Calculated values of degree of spin polarisation near the Fermi level and net spin moment per atom follow for 14 crystals that contain tantalum. Method: PBE. Program: Quantum ESPRESSO.

| crystal | structure | degree of spin polarisation (%) | net moment per atom (μB) |
|---|---|---|---|
| TaNbCoRu5 | Pmm2 | 7 | 0.032 |
| TiTaNi4 | F-43m | 19 | 0.128 |
| TaRuC2 | P4/mmm | 25 | 0.139 |
| Li2TaOsO6 | R3 | 30 | 0.279 |
| TaCrP2 | P3m1 | 43 | 0.353 |
| Ca2TaFeO6 | P4/mmm | 45 | 0.378 |
| Ta2CoMo | Heusler | 48 | 0.238 |
| TaFeNiPt | P4mm | 48 | 0.874 |
| TaCrS2O2 | Cmmm | 56 | 0.466 |
| TaV2MoS6 | R3 | 58 | 0.308 |
| Ba2TaFeO6 | P4/mmm | 62 | 0.434 |
| TaV2MoO6 | R3 | 76 | 0.309 |
| TaRuPb2O6 | Fm-3m | 83 | 0.100 |
| Ba2TaRuO6 | Fm-3m | 94 | 0.100 |

The degree of spin polarisation near the Fermi level and the net spin moment per atom appear unrelated across this table. Mean net spin moment per atom: 0.562 μB for the 3 crystals that contain iron, 0.223 μB for the rest.